The table below lists the change in volume per atom and maximum gap near the Fermi level of 7 point defects in crystals that contain zinc, calculated with PBEsol in the unnamed code.

\begin{tabular}{lrrrr}
\hline
crystal & crystal structure & defect & change in volume (\%) & max. gap near the Fermi level (eV) \\
\hline
MgZnO2 & Pmn2\_1 & Al-doped, cell of 32 atoms & 0.1 & 1.8 \\
Zn4SeS3 & P-43m & In-doped, cell of 32 atoms & 2.5 & 1.3 \\
Zn3Al2Se6 & R3 & I-doped, cell of 44 atoms & 1.8 & 1.8 \\
Mg2Zn2Hg3Te7 & Cm & 4.76\% Sb & -0.2 & 0.4 \\
Mg2Zn3S5 & R3m & Se-doped, cell of 30 atoms & 1.0 & 2.2 \\
Zn3CdTe4 & Pm & 8.33\% Al & 1.2 & 0.9 \\
ZnO & zinc blende & 3.7\% Pb & 2.2 & 0.6 \\
\hline
\end{tabular}

The maximum gap near the Fermi level and the change in volume per atom vary largely independently of each other across the table. The largest maximum gap near the Fermi level belongs to Se-doped Mg2Zn3S5, and the smallest to Mg2Zn2Hg3Te7 with 4.76% Sb.